### The ionisation energy, band gap, electron affinity and surface energy of films that contain titanium

Calculations with r2SCAN in GPAW 26.7.0 supplied the ionisation energy, band gap, electron affinity and surface energy of the 8 films that contain titanium shown in the table.

```
crystal,crystal structure,film,ionisation energy (eV),band gap (eV),electron affinity (eV),surface energy (J/m²)
ZrTiO4(001),P2_1,15.4 Å,4.4,3.0,1.38,2.46
TiRuTe(110),half-Heusler,10.7 Å,4.1,0.4,3.69,1.39
TiCoBi(110),half-Heusler,4.2 Å,4.2,0.2,3.96,1.38
HfTiO4(010),P2_12_12,5.1 Å,7.0,3.4,3.63,1.30
TiSiO4(010),Cmmm,12.6 Å,7.9,1.5,6.44,1.13
TiGeO4(010),Cmmm,6.5 Å,8.2,2.2,5.99,0.87
TiO2(110),rutile,6.5 Å,7.8,2.8,4.98,0.51
HfTiS4(010),Cmmm,8.4 Å,6.6,0.7,5.89,0.21
```

The electron affinity and the ionisation energy tend to rise together in this table. One departure from the trend concerns TiRuTe(110) and ZrTiO4(001). The electron affinity is 3.69 eV for TiRuTe(110) and 1.38 eV for ZrTiO4(001), while the ionisation energy is 4.1 eV and 4.4 eV respectively, so the ionisation energy of TiRuTe(110) is lower. The electron affinity hardly distinguishes TiRuTe(110) from HfTiO4(010), at 3.69 eV and 3.63 eV, whereas the ionisation energy differs clearly: 4.1 eV against 7.0 eV. Among the crystals listed, TiGeO4(010) has the highest ionisation energy, at 8.2 eV, and TiRuTe(110) the lowest ionisation energy, at 4.1 eV.